## On the distance to the site's neighbours and maximum gap near the Fermi level of point defects in crystals that contain indium

The following table gathers calculated distance to the site's neighbours and maximum gap near the Fermi level for 18 point defects in crystals that contain indium. The calculations were performed in VASP at the r2SCAN level.

| crystal | crystal structure | defect | mean distance to neighbours (Å) | max. gap near the Fermi level (eV) |
|---|---|---|---|---|
| AlIn2As3 | I-4m2 | 6.67% Te | 2.8180 | 0.7 |
| AlGaInSb3 | Cm | Mg-doped, cell of 24 atoms | 2.7773 | 0.5 |
| ScInN2 | P2/m | 16.7% Se | 2.7423 | 0.5 |
| In4AsP3 | P-43m | Sn-doped, cell of 32 atoms | 2.7266 | 0.5 |
| InAlSb2 | P-4m2 | Sn-doped, cell of 32 atoms | 2.7189 | 0.8 |
| AlInAsP | Pmm2 | Hg-doped, cell of 32 atoms | 2.5914 | 1.4 |
| AlIn3P4 | P-43m | Ge-doped, cell of 32 atoms | 2.4533 | 1.2 |
| AlInCdO4 | Imma | P-doped, cell of 28 atoms | 2.4131 | 0.5 |
| In2CdS4 | Ama2 | Ge-doped, cell of 28 atoms | 2.3977 | 0.9 |
| MgZnIn4O8 | F-43m | 3.12% F | 2.3297 | 2.0 |
| Sc3InN4 | I4/mmm | 6.25% C | 2.2893 | 0.5 |
| In6WO12 | R-3 | 4.17% N | 2.2685 | 1.6 |
| YSc2In2N5 | R3m | 16.7% Ti | 2.1782 | 1.5 |
| AlIn5N6 | P3m1 | C-doped, cell of 36 atoms | 2.1583 | 0.3 |
| InAlN2 | P3m1 | Sn-doped, cell of 36 atoms | 2.0760 | 0.5 |
| In2O3 | R-3c | 12.5% Ge | 1.9787 | 1.4 |
| In6AsN5 | R3 | 8.33% Ti | 1.9748 | 0.3 |
| GaInO3 | R3c | Ge-doped, cell of 40 atoms | 1.9453 | 2.2 |

One looks in vain here for a systematic link between the maximum gap near the Fermi level and the distance to the site's neighbours. No crystal in the table exceeds AlIn2As3 with 6.67% Te in distance to the site's neighbours (2.8180 Å), and none falls below Ge-doped GaInO3 (1.9453 Å). Averaged over the 5 crystals that contain oxygen, the distance to the site's neighbours is 2.1871 Å, compared with 2.4540 Å for the others.